Below you'll find 10 crystals of space group R3 with their mean nearest-neighbour distance and refractive index. These are calculated values. The method was PBEsol, run in VASP.

```
crystal    mean nearest-neighbour distance (Å)  long-wavelength refractive index
Hf3Ge3N8                                  1.91                               2.6
Hf2ZnGeO6                                 2.06                               2.4
Na2TaNbO6                                 2.02                               2.3
ScAl2BiO6                                 1.96                               2.3
Hf2ZnCdO6                                 2.05                               2.2
ScGa2InO6                                 1.97                               2.2
LaYScAlO6                                 2.02                               2.1
LaY2AlO6                                  2.06                               2.1
Mg2TiSiO6                                 1.86                               2.0
Mg2HfSnO6                                 2.04                               2.0
```

Sorting by mean nearest-neighbour distance doesn't bring the refractive index into any clear order.